**Elastic constant C12 and band gap of crystals that contain thallium**

Calculated values of elastic constant C12 and band gap are given for 12 crystals that contain thallium. All calculations were carried out in CP2K 2026.2 at the PBE level.

| crystal | C12 (GPa) | band gap (eV) |
|---|---|---|
| MgTlH3 (cubic perovskite) | 24.36 | 1.1 |
| TlPbI3 (cubic perovskite) | 4.24 | 1.3 |
| CsTlBrCl (P4mm) | 12.09 | 3.0 |
| Tl3BrCl2 (P-6m2) | 13.45 | 2.2 |
| AlTlSeS (P4/mmm) | 41.93 | 0.0 |
| Sc3TlN (Pm-3m) | 53.37 | 0.0 |
| Tl3I2Br (P-6m2) | 11.05 | 2.0 |
| YTl (CsCl type) | 50.88 | 0.0 |
| GaTlAsP (R3m) | 31.65 | 0.0 |
| TlCd3 (R-3m) | 27.24 | 0.0 |
| Ti3TlN (Pm-3m) | 135.68 | 0.0 |
| TlCl (rock salt) | 8.92 | 2.5 |

The elastic constant C12 ranges from 4.24 GPa for TlPbI3 to 135.68 GPa for Ti3TlN. The band gap and the elastic constant C12 largely run in opposite directions: the higher the elastic constant C12, the smaller the band gap in most cases. One deviation is found for CsTlBrCl and TlPbI3. The elastic constant C12 is 12.09 GPa for CsTlBrCl and 4.24 GPa for TlPbI3, while the band gap is 3.0 eV and 1.3 eV, so the band gap of CsTlBrCl is larger despite its higher elastic constant C12.